## The Fermi velocity, basal-plane product of resistivity and mean free path and mean nearest-neighbour distance of elemental crystals

For a first look at elemental crystals, the table shows the Fermi velocity, basal-plane product of resistivity and mean free path and mean nearest-neighbour distance of 16 of them, as calculated with PBEsol in VASP.

```
crystal        mean Fermi velocity (×10⁵ m/s)  basal-plane product of resistivity and mean free path (×10⁻¹⁶ Ω m²)  mean nearest-neighbour distance (Å)
Al (I4_1/amd)                            13.8                                                                  5.1                                 2.71
Ag (P6_3/mmc)                            13.5                                                                  8.4                                 2.86
Ag (R-3m)                                13.2                                                                  8.3                                 2.85
Au (P6_3/mmc)                            12.9                                                                  8.3                                 2.88
Sn (hcp)                                 12.5                                                                  6.9                                 3.30
Na (bcc)                                 10.7                                                                 13.9                                 3.60
Li (bcc)                                  8.3                                                                  9.4                                 2.97
Os (hcp)                                  8.0                                                                  6.4                                 2.67
K (hcp)                                   7.9                                                                 21.7                                 4.61
Pt (I4/mmm)                               6.7                                                                  4.1                                 2.70
Ru (R-3m)                                 5.5                                                                  4.6                                 2.62
Pt (R-3m)                                 3.5                                                                  3.8                                 2.75
Lu (R-3m)                                 2.8                                                                 13.5                                 3.34
Y (R-3m)                                  2.7                                                                 14.3                                 3.49
Pd (R-3m)                                 2.4                                                                  3.9                                 2.73
Sc (R-3m)                                 2.1                                                                 13.1                                 3.17
```

As a general tendency, the mean nearest-neighbour distance is larger where the basal-plane product of resistivity and mean free path is larger. Here is one case that does not fit: the basal-plane product of resistivity and mean free path is 6.4 ×10⁻¹⁶ Ω m² for Os and 3.8 ×10⁻¹⁶ Ω m² for Pt (R-3m), while the mean nearest-neighbour distance is 2.67 Å for Os and 2.75 Å for Pt (R-3m), so Os has the smaller mean nearest-neighbour distance of the two. Of all the crystals in the table, K has the largest basal-plane product of resistivity and mean free path, 21.7 ×10⁻¹⁶ Ω m², and Pt (R-3m) has the smallest, 3.8 ×10⁻¹⁶ Ω m².